For 11 crystals that contain iron I give here the transverse speed of sound, longitudinal speed of sound, formation energy and bulk modulus. The values come from my own calculations with SevenNet-0, run in SevenNet.

| crystal | structure | transverse speed of sound (km/s) | longitudinal speed of sound (km/s) | formation energy (eV/atom) | bulk modulus (GPa) |
|---|---|---|---|---|---|
| Fe3NiB4 | Pm | 3.4 | 7.17 | -0.386 | 252 |
| HfFeIr6 | Fm-3m | 2.0 | 4.59 | -0.356 | 307 |
| AlFeNi6 | P4/mmm | 2.7 | 5.69 | -0.231 | 186 |
| Fe3Ni2Pt | Cmmm | 2.2 | 4.55 | -0.076 | 159 |
| FeNi2Pt | Pmm2 | 2.0 | 4.17 | -0.061 | 149 |
| Fe2CoNi | Cm | 2.2 | 4.40 | -0.055 | 110 |
| FeCo3 | P2/m | 3.0 | 4.75 | 0.012 | 98 |
| FeCoPdIr | Pmmm | 2.0 | 4.16 | 0.043 | 156 |
| Mn2Fe3Ni4Pd | P4mm | 2.6 | 4.94 | 0.043 | 134 |
| Fe2NiCu2 | Immm | 2.3 | 5.00 | 0.062 | 156 |
| Fe3Co3Pb2C2 | Pmmm | 2.1 | 4.35 | 0.252 | 141 |

- A higher formation energy mostly goes with a lower bulk modulus in this table.
- Compare Fe2NiCu2 and Fe2CoNi. Although the formation energy of Fe2NiCu2 (0.062 eV/atom) is higher than that of Fe2CoNi (-0.055 eV/atom), the bulk modulus of Fe2NiCu2 (156 GPa) is higher than that of Fe2CoNi (110 GPa).
- Another case that does not fit is Fe3Co3Pb2C2 compared with FeCo3. With 0.252 eV/atom against 0.012 eV/atom, Fe3Co3Pb2C2 has the higher formation energy, and still its bulk modulus of 141 GPa is higher than the 98 GPa I obtain for FeCo3.